Using HSE06 in the unnamed plane-wave code, we computed the lattice parameter a and band gap of 8 crystals of space group I4_1md that contain oxygen. The table summarizes what came out. The mean atomic mass is listed for reference only. It is taken from the formula and was not calculated.

| crystal | a (Å) | band gap (eV) | mean atomic mass (u) |
|---|---|---|---|
| HfSnO4 | 6.79 | 4.11 | 60 |
| HfTiO4 | 6.67 | 4.02 | 48 |
| TiSnO4 | 6.60 | 3.48 | 38 |
| InIrO4 | 6.55 | 0.00 | 62 |
| GeSnO4 | 6.50 | 3.15 | 43 |
| GaIrO4 | 6.31 | 0.00 | 54 |
| IrRuO4 | 6.31 | 0.00 | 60 |
| AlIrO4 | 6.23 | 0.00 | 47 |

The largest lattice parameter a in the table belongs to HfSnO4, and the smallest lattice parameter a belongs to AlIrO4. Sorting by lattice parameter a and by band gap gives broadly similar orders, since crystals with a larger lattice parameter a tend to have a larger band gap. A counterexample: InIrO4 (lattice parameter a 6.55 Å, band gap 0.00 eV) and GeSnO4 (lattice parameter a 6.50 Å, band gap 3.15 eV). The lattice parameter a of InIrO4 is larger, yet its band gap is smaller. The mean lattice parameter a is 6.35 Å among the 4 crystals that contain iridium and 6.64 Å among those that do not. Take AlIrO4 6.23 Å, GaIrO4 6.31 Å, InIrO4 6.55 Å. Here one element steps down its group each time, and the lattice parameter a goes up every time.